**Calculated surface energy, band gap, ionisation energy and mean nearest-neighbour distance of films that contain zinc**

WC calculations in SIESTA 5.4.2 give the surface energy, band gap, ionisation energy and mean nearest-neighbour distance shown below for 12 films that contain zinc.

| crystal | crystal structure | film | surface energy (J/m²) | band gap (eV) | ionisation energy (eV) | mean nearest-neighbour distance (Å) |
|---|---|---|---|---|---|---|
| MgZn2N2(11-20) | P-3m1 | 6.6 Å | 1.768 | 0.68 | 4.2 | 1.901 |
| ZnF2(110) | rutile | 10.0 Å | 0.570 | 3.40 | 8.3 | 1.992 |
| ZnSnTeC(11-20) | R3m | 3.8 Å | 0.522 | 1.31 | 5.1 | 2.158 |
| ZnS(10-10) | wurtzite | 6.6 Å | 0.538 | 2.64 | 6.0 | 2.270 |
| ZnCu2GeSe2S2(110) | Pmn2_1 | 10.0 Å | 0.339 | 1.07 | 5.1 | 2.288 |
| CdZnS2(11-20) | P3m1 | 3.9 Å | 0.408 | 2.99 | 6.2 | 2.322 |
| Mg2Zn2SeS3(11-20) | P3m1 | 9.8 Å | 0.566 | 2.66 | 5.9 | 2.367 |
| Zn2TeS(11-20) | R3m | 8.1 Å | 0.302 | 1.99 | 5.5 | 2.390 |
| LiZnP(110) | half-Heusler | 14.2 Å | 0.780 | 1.04 | 4.0 | 2.444 |
| Li2ZnCdP2(11-20) | R3m | 4.2 Å | 0.653 | 1.60 | 4.1 | 2.454 |
| ZnCdTeSe(11-20) | R3m | 4.4 Å | 0.333 | 2.33 | 5.6 | 2.507 |
| NaZnSb(100) | P4/nmm | 8.8 Å | 0.499 | 0.29 | 3.2 | 2.817 |

The largest band gap belongs to ZnF2(110) (3.40 eV), the smallest to NaZnSb(100) (0.29 eV). Broadly, a crystal with a larger band gap also has a higher ionisation energy. An exception: Li2ZnCdP2(11-20) has the larger band gap (1.60 eV against 1.07 eV for ZnCu2GeSe2S2(110)) but a lower ionisation energy (4.1 eV against 5.1 eV).